The values in the following table are the distance to the site's neighbours and substitution energy of 12 iodine-doped crystals. I obtained them from MACE-MPA-0 calculations carried out in MACE.

| crystal | crystal structure | defect | mean distance to neighbours (Å) | substitution energy (eV) |
|---|---|---|---|---|
| MnZn2Te3 | Imm2 | I-doped, cell of 36 atoms | 2.938 | −0.025 |
| Cs2AgBiBr6 | Fm-3m | I-doped, cell of 30 atoms | 2.988 | 0.485 |
| La4Se3S | Pm-3m | I-doped, cell of 32 atoms | 3.281 | 1.928 |
| Hf5Te4 | I4/m | I-doped, cell of 27 atoms | 3.031 | 1.111 |
| BaSrCl2F2 | Imma | I-doped, cell of 24 atoms | 3.440 | 1.478 |
| K2Te | antifluorite | I-doped, cell of 24 atoms | 3.769 | −0.054 |
| MnSe | Immm | I-doped, +2% biaxial strain in the (11-20) plane, cell of 36 atoms | 2.930 | 1.085 |
| NaLaSeO | R3m | I-doped, cell of 52 atoms | 3.289 | 0.485 |
| Mg3Br4F2 | I4/mmm | I-doped, cell of 36 atoms | 2.901 | 0.765 |
| Bi3SbTe6 | – | I-doped, sheet, cell of 20 atoms | 3.365 | −0.368 |
| Cu2ZnSnSe4 | I-4 | I-doped, cell of 40 atoms | 2.830 | 0.456 |
| Hf2S | P6_3/mmc | I-doped, cell of 24 atoms | 2.833 | 3.429 |

The highest substitution energy in the table belongs to I-doped Hf2S (3.429 eV), the lowest to I-doped Bi3SbTe6 (−0.368 eV). Knowing the distance to the site's neighbours of a crystal in this table tells little about its substitution energy. The defects are neutral, and their energies are for atoms exchanged with the pure elements.